Each row of the table is one of 10 single layers. The columns give the minimum direct gap, ionisation energy and electron affinity. These are results of HSE06 calculations in VASP. The structures used here come from an earlier relaxation with PBEsol.

```
crystal    minimum direct gap (eV)  ionisation energy (eV)  electron affinity (eV)
CaI2                          5.68                    7.35                   2.364
Bi2BrClO2                     3.66                    7.92                   4.326
GeI2                          3.20                    6.22                   3.417
SbAsI6                        2.81                    6.45                   3.766
BP                            1.35                    5.40                   4.050
WTeO                          1.27                    4.06                   3.154
ZnBiSbTe4                     1.20                    4.99                   4.237
BAs                           1.18                    5.18                   4.007
InBiTeSe2                     0.73                    6.15                   5.924
BSb                           0.57                    4.71                   4.140
```

No crystal in the table has an ionisation energy above that of Bi2BrClO2, which is 7.92 eV. No crystal has one below that of WTeO, which is 4.06 eV. The minimum direct gap and the ionisation energy tend to rise together. There may be exceptions. An exception is WTeO. Its minimum direct gap of 1.27 eV is larger than the 0.73 eV of InBiTeSe2. Its ionisation energy of 4.06 eV is lower than the 6.15 eV of InBiTeSe2. 3 crystals in the table contain iodine. Their mean ionisation energy is 6.67 eV. The mean for the others is 5.49 eV.